Listed here are 9 films with (100) faces with their work function and density of states near the Fermi level. The values were calculated with PBE, using SIESTA.

```
crystal,crystal structure,film,work function (eV),DOS within 0.2 eV of the Fermi level (states/eV per atom)
ReW4(100),C2/m,19.4 Å,3.950,0.8
NiPdSi2(100),Pmn2_1,10.2 Å,4.500,0.4
ScNi2Si2(100),I4/mmm,5.7 Å,4.129,0.7
TiTaSi2(100),–,"7 Å, Ti at the surface",3.792,0.7
SrZnPdSi2(100),I-4m2,8.5 Å,3.404,0.4
ScZrHf2Si4(100),–,"11 Å, Sc at the surface",3.290,0.5
MgW(100),–,"12 Å, Mg at the surface",3.043,0.8
CoPtSiGe(100),P2_1,4.8 Å,4.704,0.9
ScBN2(100),C2/m,10.1 Å,4.676,0.2
```

At one end of the range stands CoPtSiGe(100), with a density of states near the Fermi level of 0.9 states/eV per atom. At the other stands ScBN2(100), with 0.2 states/eV per atom. No consistent connection between the density of states near the Fermi level and the work function can be seen among these crystals. The 3 crystals that contain scandium have a mean density of states near the Fermi level of 0.5 states/eV per atom, against 0.7 states/eV per atom for the others.